## Maximum gap near the Fermi level and defect formation energy of point defects in crystals that contain silicon

The table lists the maximum gap near the Fermi level and defect formation energy of 9 point defects in crystals that contain silicon, calculated with r2SCAN in GPAW 26.7.0.

```
crystal     crystal structure                                                   defect  max. gap near the Fermi level (eV)  defect formation energy (eV)
Zr2SiGeO8                 I-4               Zr vacancy (site 2 of 2), cell of 23 atoms                               2.784                         17.59
Si3N4                   I-43d                              N vacancy, cell of 27 atoms                               2.136                          3.81
SiGe5N8                    Pm                        Cu interstitial, cell of 29 atoms                               2.065                          3.71
Si7SnC8                    Pm         C-on-Si antisite (site 5 of 7), cell of 32 atoms                               1.632                          4.56
SiGe2Sn3N8               Imm2                      Sn-on-Ge antisite, cell of 28 atoms                               1.407                          0.32
Hf2Si3C5                 P3m1               Hf vacancy (site 1 of 2), cell of 29 atoms                               1.101                          8.18
SiP                         –  Si-on-P antisite (site 3 of 3), sheet, cell of 36 atoms                               0.857                          2.20
Si4Ge                    Imma                      Si-on-Ge antisite, cell of 30 atoms                               0.678                         -0.07
Si5Ge6Sn                   Pm        Si-on-Ge antisite (site 6 of 6), cell of 24 atoms                               0.552                          0.00
```

The defect formation energy and the maximum gap near the Fermi level tend to rise together: a higher defect formation energy usually comes with a larger maximum gap near the Fermi level. The tendency does not hold for the Hf vacancy in Hf2Si3C5 and the Cu interstitial in SiGe5N8. Although the Hf vacancy in Hf2Si3C5 has a higher defect formation energy (8.18 eV against 3.71 eV), its maximum gap near the Fermi level is smaller than that of the Cu interstitial in SiGe5N8 (1.101 eV against 2.065 eV).

All defects here carry no charge, and their energies assume that atoms are exchanged with the pure elements.